## Volume per atom and band gap for crystals that contain sulfur

Given below: volume per atom and band gap of 8 crystals that contain sulfur. All values were calculated with LAK, using VASP.

| crystal | volume per atom (Å³) | band gap (eV) |
|---|---|---|
| Hg5SeS4 (I-4m2) | 28.37 | 0.0 |
| Sc2AsS (R-3m) | 19.75 | 0.0 |
| Be4Se3S (P-43m) | 16.82 | 3.5 |
| K5PS4Cl2 (Amm2) | 30.16 | 3.0 |
| LiInS2 (R-3m) | 19.40 | 2.5 |
| Pb2SeS (Pmmm) | 29.72 | 1.1 |
| V2SiAs2S2 (P-6m2) | 18.23 | 0.0 |
| Pt2SeS (P4/mmm) | 17.80 | 0.0 |

Sc2AsS and LiInS2 have nearly the same volume per atom (19.75 Å³ and 19.40 Å³) but clearly different band gaps: 0.0 eV and 2.5 eV. Sorting by volume per atom gives no clear order in the band gap.